### Calculated band gap and effective electron mass of crystals that contain bismuth

Here we summarize PBEsol calculations in SIESTA of the band gap and effective electron mass for 11 crystals that contain bismuth. Before these calculations, all structures had been relaxed with r2SCAN. Unlike the other columns, the mean atomic mass is taken from the formula rather than calculated. Band gaps calculated with PBEsol are usually smaller than measured ones.

| crystal | structure | mean atomic mass (u) | band gap (eV) | electron mass (mₑ) |
|---|---|---|---|---|
| Cs2AgBiI5Br | I4mm | 129.7 | 0.8 | 0.21 |
| NbPb2BiO6 | Pmm2 | 81.2 | 1.4 | 0.53 |
| TaBiO4 | P-4m2 | 75.7 | 1.1 | 0.85 |
| Ca8Bi3AsO2 | Amm2 | 75.3 | 1.0 | 0.21 |
| La2AlBiO6 | C2/m | 61.0 | 2.4 | 1.19 |
| ScBiO3 | R3m | 60.4 | 1.0 | 0.31 |
| Ca2TaBiO6 | Amm2 | 56.6 | 3.3 | 1.30 |
| LaAl2BiO6 | I-42m | 49.8 | 2.5 | 0.29 |
| LaAl2BiO6 | P4/mmm | 49.8 | 2.9 | 0.40 |
| KNaNbBiO6 | F-43m | 46.0 | 0.4 | 0.25 |
| Na2NbBiO6 | Fm-3m | 44.4 | 0.6 | 0.26 |

Crystals with a larger effective electron mass mostly have a larger band gap as well, though the trend is not strict. The trend does not hold for TaBiO4 and LaAl2BiO6 (I-42m). With 0.85 mₑ against 0.29 mₑ, TaBiO4 has the larger effective electron mass, and still its band gap, at 1.1 eV, is smaller than that of LaAl2BiO6 (I-42m), at 2.5 eV. A second exception is Na2NbBiO6 against Ca8Bi3AsO2: Na2NbBiO6 has the larger effective electron mass (0.26 mₑ against 0.21 mₑ), yet its band gap of 0.6 eV is smaller than the 1.0 eV of Ca8Bi3AsO2.